The gap between filled and empty levels, distance to the site's neighbours and change in volume per atom of 11 fluorine-doped crystals that contain nitrogen are listed in the table below. All values were calculated at the r2SCAN level with the unnamed code.

\begin{tabular}{lrrrrr}
\hline
crystal & crystal structure & defect & gap between filled and empty levels (eV) & mean distance to neighbours (Å) & change in volume (\%) \\
\hline
BN & wurtzite & F-doped, cell of 72 atoms & 1.740 & 1.84 & 1.424 \\
MgSiN2 & Pna2\_1 & F-doped, cell of 32 atoms & 3.264 & 1.87 & 1.362 \\
CuPN2 & I-42d & F-doped, cell of 32 atoms & 1.713 & 1.92 & 3.064 \\
GeN2 & Pa-3 & F-doped, cell of 24 atoms & 2.588 & 2.02 & 1.942 \\
Hf3Ti3N4O6 & Amm2 & F-doped, cell of 48 atoms & 0.000 & 2.17 & 0.501 \\
TaNO & P2\_1/c & F-doped, cell of 24 atoms & 0.000 & 2.18 & 0.570 \\
ZnGeN2 & Pna2\_1 & F-doped, cell of 32 atoms & 2.351 & 2.22 & 1.014 \\
GaN & zinc blende & F-doped, cell of 32 atoms & 1.378 & 2.24 & 1.642 \\
InN & wurtzite & F-doped, cell of 36 atoms & 0.000 & 2.37 & 2.018 \\
Hf3N4 & I-43d & F-doped, cell of 28 atoms & 0.000 & 2.56 & 2.064 \\
Zr2SN2 & P6\_3/mmc & F-doped, cell of 40 atoms & 0.000 & 2.97 & -0.378 \\
\hline
\end{tabular}

A larger gap between filled and empty levels is generally accompanied by a smaller distance to the site's neighbours, although the trend is not strict. Contrary to this tendency, F-doped GaN has a larger gap between filled and empty levels than F-doped Hf3Ti3N4O6 (1.378 eV against 0.000 eV), while its distance to the site's neighbours is larger (2.24 Å against 2.17 Å).